The table lists the surface energy and mean nearest-neighbour distance of 16 films that contain rhodium, which I calculated with MACE-MPA-0 in MACE.

| crystal | crystal structure | film | surface energy (J/m²) | mean nearest-neighbour distance (Å) |
|---|---|---|---|---|
| Rh2O3(0001) | R-3c | 7.0 Å | 0.82 | 1.96 |
| Rh3Si2(0001) | P-3m1 | 10.1 Å | 1.85 | 2.40 |
| TiAlCoRh(110) | P4mm | 4.2 Å | 1.78 | 2.41 |
| Co4Rh(010) | Immm | 7.0 Å | 2.41 | 2.44 |
| Co2RhRu(110) | P4/mmm | 3.7 Å | 2.31 | 2.44 |
| Al5Cu3Rh2(010) | Cm | 4.1 Å | 1.36 | 2.45 |
| RhGe(001) | Pnma | 12.9 Å | 1.43 | 2.48 |
| CoRh(10-10) | NiAs type | 4.5 Å | 1.96 | 2.48 |
| NdRh2Si2(100) | I4/mmm | 6.1 Å | 1.51 | 2.53 |
| CoPt2Rh(010) | C2/m | 4.0 Å | 2.10 | 2.57 |
| Rh2Ir(11-20) | CdI2 type | 5.4 Å | 2.62 | 2.59 |
| Rh2Ru5(100) | C2/m | 13.2 Å | 2.63 | 2.63 |
| LaRhGe3(100) | I4mm | 4.4 Å | 0.89 | 2.64 |
| Rh3W(0001) | P6_3/mmc | 8.7 Å | 2.23 | 2.64 |
| PtRh(110) | P4/mmm | 3.8 Å | 2.08 | 2.68 |
| InRh(110) | CsCl type | 9.0 Å | 1.08 | 2.75 |

In this table I see no clear relation between the surface energy and the mean nearest-neighbour distance. At the top of the range in mean nearest-neighbour distance is InRh(110) with 2.75 Å, at the bottom Rh2O3(0001) with 1.96 Å.